**Calculated band gaps of crystals of space group C2**

Listed here are 14 crystals of space group C2 with their band gaps. The values come from calculations with r2SCAN, run in VASP. The crystal structures had been relaxed with PBEsol before these calculations. The mean atomic mass is not a calculated result. It follows from the chemical formula.

```
crystal,band gap (eV),mean atomic mass (u)
Si6GeSn4C,0.00,60.7
Nb4AsP3,0.00,67.4
SbAsTe2Se,0.00,106.2
Hf2Si3Ge,0.00,85.6
In2CoAuSn6,0.00,119.8
Ti2SiGe3,0.00,57.0
Pb2TeS,0.60,143.5
Al3GaAg4Te4Se4,1.26,88.0
WSi3O8,1.84,33.0
SiSnS4,2.05,45.8
Si3Ge3N8,3.48,29.6
Na2TaNbO6,4.39,41.6
ZrSiGe2O8,5.10,32.7
ZrSi3O8,5.85,25.3
```

Similar mean atomic mass does not imply similar band gap: WSi3O8 (33.0 u, 1.84 eV) and ZrSiGe2O8 (32.7 u, 5.10 eV) show this. The mean atomic mass and the band gap mostly move in opposite directions in this table. Against the trend, Al3GaAg4Te4Se4 combines a higher mean atomic mass than Ti2SiGe3 (88.0 u versus 57.0 u) with a larger band gap (1.26 eV versus 0.00 eV). Likewise, Pb2TeS has a higher mean atomic mass than Si6GeSn4C (143.5 u compared with 60.7 u), while its band gap is larger, at 0.60 eV against 0.00 eV.